Calculated lattice thermal conductivity at 300 K and shear modulus for crystals of two elements

The lattice thermal conductivity at 300 K and shear modulus of 13 crystals of two elements were calculated with PET-OMat-S+D3(BJ), using UPET, and are collected in the table.

| crystal | lattice thermal conductivity at 300 K (W/(m K)) | shear modulus (GPa) |
|---|---|---|
| AlN (rock salt) | 71.3 | 213.2 |
| ZnO (wurtzite) | 47.1 | 43.4 |
| ZrS2 (CdI2 type) | 10.9 | 27.5 |
| CdS (wurtzite) | 12.9 | 15.8 |
| AlN (NiAs type) | 52.3 | 190.0 |
| MgO (rock salt) | 53.2 | 127.6 |
| BaS (rock salt) | 7.3 | 25.1 |
| WSe2 (P6_3/mmc) | 34.5 | 36.8 |
| GaP (zinc blende) | 111.3 | 51.2 |
| MoSe2 (P6_3/mmc) | 29.7 | 33.5 |
| RuSe2 (Pnnm) | 33.9 | 80.7 |
| InSe (R3m) | 6.7 | 14.8 |
| OsSe2 (Pnnm) | 31.1 | 93.9 |

The shear modulus of AlN (rock salt), 213.2 GPa, is the highest shear modulus in the set. At the other end lies InSe, with 14.8 GPa. Across the table, shear modulus and lattice thermal conductivity at 300 K tend to increase together: crystals with a higher shear modulus mostly have a higher lattice thermal conductivity at 300 K.

AlN (NiAs type) and GaP run counter to this trend. The shear modulus is 190.0 GPa for AlN (NiAs type) and 51.2 GPa for GaP, whereas the lattice thermal conductivity at 300 K is 52.3 W/(m K) and 111.3 W/(m K), so that the lattice thermal conductivity at 300 K of AlN (NiAs type) is lower despite its higher shear modulus. A similar departure occurs for OsSe2 and ZnO. Although OsSe2 has the higher shear modulus (93.9 GPa, compared with 43.4 GPa for ZnO), the lattice thermal conductivity at 300 K of OsSe2 is lower, at 31.1 W/(m K) against 47.1 W/(m K). For the 3 crystals that contain sulfur, the shear modulus averages 22.8 GPa. The other crystals average 88.5 GPa.